### Calculated change in volume per atom and distance to the site's neighbours for point defects in crystals that contain silver

Below are the change in volume per atom and distance to the site's neighbours of 16 point defects in crystals that contain silver. All values were calculated with PET-OMat-S using UPET.

```
crystal,crystal structure,defect,change in volume (%),mean distance to neighbours (Å)
Ag4SnBi,F-43m,"Sb-doped, cell of 24 atoms",-0.55,3.364
MgAg,P4/mmm,"Cd-doped, +1.5% biaxial strain in the (001) plane, cell of 32 atoms",0.56,3.122
Hf2Ag,I4/mmm,25% Sc,0.43,3.100
AgInTe2,I-42d,"Pb-doped, cell of 32 atoms",1.23,3.059
InAg6Sn,P4/mmm,"Hg-doped, cell of 32 atoms",-0.16,3.012
Li3Mg3Ag2,Amm2,"Cd-doped, cell of 32 atoms",0.34,2.993
AgAuPd4Sn4,Pm,12.5% Sb,0.37,2.955
Ag,fcc,12.5% Pt,-2.77,2.907
Zn2GaAgSe4,I-42m,"Pb-doped, cell of 32 atoms",2.94,2.830
Ag2HgSnTe2Se2,Fmm2,"Ga-doped, cell of 32 atoms",-1.80,2.579
AgP2,P2_1/c,"Ge-doped, cell of 24 atoms",0.89,2.531
Ag2HgGeTe3S,Cm,"As-doped, cell of 32 atoms",-0.65,2.521
GaAgSe2,I-42d,"P-doped, cell of 32 atoms",-0.99,2.375
CuAgS,Pnma,12.5% Mn,4.73,2.336
KAgGeF6,F-43m,"In-doped, cell of 36 atoms",2.11,2.097
Ag5Pb2O6,P-31m,16.7% Al,-4.65,1.979
```

No clear relation between change in volume per atom and distance to the site's neighbours can be seen in this table. Of all entries, Sb-doped Ag4SnBi has the largest distance to the site's neighbours, at 3.364 Å, and Ag5Pb2O6 with 16.7% Al the smallest, at 1.979 Å.